For 9 crystals that contain yttrium, the shortest interatomic distances were calculated with PBEsol in the unnamed plane-wave code and are given below. The mean atomic mass is not a result of the calculations. It follows from the formula.

```
crystal	mean atomic mass (u)	shortest distance (Å)
YMn6Sn6 (P6/mmm)	87.0	2.69
YWN3 (R3c)	63.0	1.89
YB6 (Pm-3m)	22.0	1.62
YPd3 (Cu3Au type)	102.0	2.87
YC2 (I4/mmm)	37.6	1.30
Y2BiO2 (I4/mmm)	83.8	2.21
YPt3 (Cu3Au type)	168.5	2.87
YTaN3 (R3c)	62.4	2.00
Y3Si5 (P-62m)	50.9	2.43
```

A higher mean atomic mass mostly goes with a larger shortest interatomic distance. Compare YWN3 and Y3Si5: mean atomic mass 63.0 u and 50.9 u, shortest interatomic distance 1.89 Å and 2.43 Å. Despite the higher mean atomic mass, YWN3 has the smaller shortest interatomic distance.